Crystals of three elements: volume per atom and net spin moment per atom

The following values of volume per atom and net spin moment per atom were calculated for 14 crystals of three elements with PBE, using VASP. The column of mean atomic mass follows from composition alone.

```
crystal,volume per atom (Å³),net moment per atom (μB),mean atomic mass (u)
TaNb2Ni3 (Pmma),14.37,0.00,90.5
Zr3Ni3C (Fd-3m),14.68,0.00,66.0
Y4Ni9Ge5 (R-3m),15.32,0.00,69.3
FeNiP6 (C2/m),14.60,0.00,37.5
Ta3Ni20B6 (Fm-3m),10.19,0.00,61.4
Mn2BiSb (Amm2),20.47,0.01,110.2
LuCo4Ge2 (P4_2/mnm),13.63,0.06,79.4
V2CuO6 (C2/m),12.93,0.11,29.0
MgCuO2 (Pm),12.41,0.17,30.0
FeNiP (Pm),11.06,0.37,48.5
Nb2FeGe4 (Cmcm),16.18,0.38,76.0
Co3O2F4 (Pmn2_1),10.55,0.77,31.6
BaMn2As2 (I4/mmm),20.49,0.78,79.4
NaMnSb (P4/nmm),24.40,1.32,66.6
```

- Mn2BiSb and BaMn2As2 match closely in volume per atom (20.47 Å³, 20.49 Å³) but not in net spin moment per atom (0.01 μB, 0.78 μB).
- In these data, the volume per atom gives no clear indication of the net spin moment per atom.
- Crystals that contain manganese, 3 in number, average a net spin moment per atom of 0.70 μB. The rest average 0.17 μB.